# Numerical results for crystals of space group Cmcm: mean nearest-neighbour distance, density and density of states near the Fermi level

The following table holds the mean nearest-neighbour distance, density and density of states near the Fermi level of 11 crystals of space group Cmcm. The values come from calculations in CP2K 2026.2 with PBE.

\begin{tabular}{lrrr}
\hline
crystal & mean nearest-neighbour distance (Å) & density (g/cm³) & DOS within 0.2 eV of the Fermi level (states/eV per atom) \\
\hline
ScSi & 2.602 & 3.35 & 0.5 \\
TiAl & 2.655 & 3.76 & 0.8 \\
ZrAl & 2.778 & 4.94 & 0.7 \\
SrCuO2 & 2.062 & 5.05 & 0.2 \\
NbP & 2.514 & 6.65 & 0.5 \\
ZrCu & 2.665 & 7.26 & 1.0 \\
NbB & 2.152 & 7.44 & 0.2 \\
MgBi2 & 3.167 & 8.48 & 0.5 \\
Au2PbSb2 & 2.682 & 8.60 & 0.5 \\
HfAl & 2.758 & 8.96 & 0.6 \\
YRe2SiC & 2.203 & 10.68 & 0.4 \\
\hline
\end{tabular}

Along TiAl 0.8 states/eV per atom, ZrAl 0.7 states/eV per atom, HfAl 0.6 states/eV per atom, only one element changes, each time to the next heavier member of its group, and the density of states near the Fermi level drops with every step. As a tendency, the crystals with the higher densities of states near the Fermi level also have the larger mean nearest-neighbour distances. Compared with MgBi2, TiAl has a higher density of states near the Fermi level (0.8 states/eV per atom against 0.5 states/eV per atom) but a mean nearest-neighbour distance that is smaller (2.655 Å against 3.167 Å). This pair runs against the tendency.